**Results for crystals that contain oxygen: mean nearest-neighbour distance and density**

Below are calculated values for 8 crystals that contain oxygen. The table gives the mean nearest-neighbour distance and density, computed with PET-MAD-S 1.6 in UPET. The mean atomic mass column is not computed. It is fixed by the chemical formula.

```
crystal    structure  mean nearest-neighbour distance (Å)  mean atomic mass (u)  density (g/cm³)
Nb2MoO8         Cmm2                               1.8342                  37.3             4.41
SrPdO2        P4/mmm                               2.1846                  56.5             6.66
Si2Bi2O       I4/mmm                               2.1293                  98.0             5.33
ZrHfNb2O8         Pm                               2.0577                  48.6             7.15
Nb3WO8          Immm                               1.9908                  49.2             7.06
HfTiO4         P-4m2                               1.9725                  48.4             7.63
LiNbO3          R-3c                               1.9624                  29.6             4.63
LaTaO4         P-4m2                               2.1603                  64.0             8.54
```

The mean nearest-neighbour distance is largest for SrPdO2 (2.1846 Å) and smallest for Nb2MoO8 (1.8342 Å). In general, a larger mean nearest-neighbour distance goes with a higher mean atomic mass. Compare SrPdO2 with Si2Bi2O. The mean nearest-neighbour distance is 2.1846 Å for SrPdO2 and 2.1293 Å for Si2Bi2O. The mean atomic mass is 56.5 u for SrPdO2 and 98.0 u for Si2Bi2O, so it is lower for the crystal with the larger mean nearest-neighbour distance.